### Computed change in volume per atom, distance to the site's neighbours and maximum atomic spin moment for point defects in crystals that contain chlorine

The table below lists the change in volume per atom, distance to the site's neighbours and maximum atomic spin moment of 9 point defects in crystals that contain chlorine, as calculated with r2SCAN in VASP 6.6.1.

| crystal | crystal structure | defect | change in volume (%) | mean distance to neighbours (Å) | max. spin moment of an atom (μB) |
|---|---|---|---|---|---|
| CoH4Cl2O2 | C2/m | 25% Te | 9.178 | 2.3014 | 2.501 |
| KNaCl2 | P4/mmm | Te-doped, cell of 32 atoms | 2.986 | 3.2106 | 0.475 |
| MnH4Cl2O2 | C2/m | Br-doped, cell of 36 atoms | 1.945 | 2.2706 | 4.555 |
| Cs2ReCl6 | Fm-3m | Ga-doped, cell of 36 atoms | -0.515 | 2.3937 | 2.218 |
| Rb2PtCl4 | P4/mmm | Bi-doped, cell of 28 atoms | 2.404 | 2.7221 | 0.404 |
| Cs2NaLaCl6 | Fm-3m | Ca-doped, cell of 40 atoms | 0.872 | 2.6938 | 0.153 |
| Na4AgCl5 | Immm | Se-doped, cell of 30 atoms | 0.381 | 2.7825 | 0.249 |
| Hg3S2Cl2 | I2_13 | 25% Se | -0.510 | 2.7809 | 0.417 |
| BaClF | P4/nmm | 12.5% O | 0.568 | 2.6746 | 0.712 |

The maximum atomic spin moment ranges from 0.153 μB for Ca-doped Cs2NaLaCl6 to 4.555 μB for Br-doped MnH4Cl2O2. The table shows a tendency for the maximum atomic spin moment to decrease as the distance to the site's neighbours increases, though not without exceptions. One departure from the trend concerns Te-doped KNaCl2 and Ca-doped Cs2NaLaCl6. With a distance to the site's neighbours of 3.2106 Å, Te-doped KNaCl2 lies above Ca-doped Cs2NaLaCl6 at 2.6938 Å, but its maximum atomic spin moment, 0.475 μB, is larger than that of Ca-doped Cs2NaLaCl6, 0.153 μB. Averaged over the 3 crystals that contain sodium, the maximum atomic spin moment is 0.292 μB. For the remaining crystals the mean is 1.801 μB.